For 6 crystals of space group I-4 I ran AM05 calculations in SIESTA. The table shows the resulting bulk modulus, band gap, volume per atom and elastic constant C44.

\begin{tabular}{lrrrr}
\hline
crystal & bulk modulus (GPa) & band gap (eV) & volume per atom (Å³) & C44 (GPa) \\
\hline
GaCuBTe4 & 40 & 0.000 & 25.935 & 24.63 \\
BBiO4 & 33 & 0.976 & 13.660 & 15.96 \\
CaIn2Te4 & 21 & 1.262 & 35.348 & 7.37 \\
Ga2CdO4 & 69 & 1.771 & 14.470 & 39.38 \\
Ga2CdS4 & 38 & 2.300 & 22.667 & 32.84 \\
BAsO4 & 55 & 4.294 & 11.424 & 50.09 \\
\hline
\end{tabular}

As a rough trend, the entries with a higher elastic constant C44 also have a higher bulk modulus. I'd point to Ga2CdS4 and GaCuBTe4 as one exception. The elastic constant C44 is 32.84 GPa for Ga2CdS4 and 24.63 GPa for GaCuBTe4, while the bulk modulus is 38 GPa for Ga2CdS4 and 40 GPa for GaCuBTe4, so the bulk modulus of Ga2CdS4 is lower despite its higher elastic constant C44.